### Distance to the site's neighbours and change in volume per atom of point defects in crystals that contain tin

For 14 point defects in crystals that contain tin, the distance to the site's neighbours and change in volume per atom were calculated at the MACE-MPA-0 level in MACE 0.3.16. The results are tabulated below.

| crystal | crystal structure | defect | mean distance to neighbours (Å) | change in volume (%) |
|---|---|---|---|---|
| AgSnSe2 | R-3m | 25% Pb | 2.98 | 1.102 |
| AuSnBi | P3m1 | Sb-doped, cell of 27 atoms | 2.79 | -0.274 |
| Ca2Ge2Sn | P4/mbm | 12.5% Sb | 2.72 | 2.571 |
| Ni2AgSn | Heusler | Cu-doped, cell of 32 atoms | 2.70 | 0.546 |
| Sn | P6_3/mmc | 3.12% P | 2.68 | -1.394 |
| Si5Ge6Sn | P3m1 | Bi-doped, cell of 48 atoms | 2.67 | 1.409 |
| Si5Ge7Sn2 | Imm2 | In-doped, cell of 28 atoms | 2.63 | 2.305 |
| Si3Sn | R3m | Ga-doped, +3% biaxial strain in the (0001) plane, cell of 28 atoms | 2.57 | 0.116 |
| ZrSnSe2S2 | Cc | Al-doped, cell of 24 atoms | 2.55 | -2.422 |
| MgScGaSnN4 | Pm | Si-doped, +3.6% biaxial strain in the (100) plane, cell of 32 atoms | 2.45 | 3.052 |
| Nb2SnC | P6_3/mmc | P-doped, cell of 32 atoms | 2.37 | 1.696 |
| Cu2ZnSnS4 | I-42m | Rh-doped, cell of 32 atoms | 2.34 | -0.410 |
| Si5Sn3 | P3m1 | B-doped, cell of 32 atoms | 2.27 | -2.534 |
| GeSn3O8 | Immm | Bi-doped, cell of 24 atoms | 2.19 | 3.318 |

The change in volume per atom ranged from -2.534 % for B-doped Si5Sn3 to 3.318 % for Bi-doped GeSn3O8. The change in volume per atom and the distance to the site's neighbours appeared unrelated for this set. The mean change in volume per atom was 2.401 % among the 4 crystals that contain germanium and -0.052 % among the rest.